Table of formation energies for crystals of space group I4/m

For 11 crystals of space group I4/m, the formation energies were calculated with r2SCAN using VASP. The values are given below. No calculation is needed for the mean atomic mass, which is fixed by the formula of each crystal.

| crystal | mean atomic mass (u) | formation energy (eV/atom) |
|---|---|---|
| Cu4Pd | 72.12 | -0.072 |
| Pd4W | 121.90 | -0.076 |
| Ir4W | 190.54 | -0.185 |
| CdSn4Se5 | 98.21 | -0.450 |
| Ti4NbN5 | 35.44 | -1.820 |
| NbPb2BiO6 | 81.23 | -1.829 |
| Ca2NbBiO6 | 47.80 | -2.622 |
| Sr2CdWO6 | 56.75 | -2.634 |
| Ca2TiRuO6 | 32.51 | -2.729 |
| Sr2MgWO6 | 47.94 | -3.051 |
| CsNa2ScF6 | 33.78 | -3.340 |

The highest formation energy in the table is found for Cu4Pd (-0.072 eV/atom), and the lowest formation energy for CsNa2ScF6 (-3.340 eV/atom). Mean atomic mass and formation energy follow each other loosely: the crystals with a higher mean atomic mass are mostly those with a higher formation energy. A counterexample is given by Sr2CdWO6 and Ti4NbN5. Although Sr2CdWO6 has the higher mean atomic mass (56.75 u against 35.44 u), a lower formation energy is obtained for it (-2.634 eV/atom against -1.820 eV/atom). When only the 5 crystals that contain oxygen are considered, the mean formation energy is -2.573 eV/atom. The rest average -0.990 eV/atom.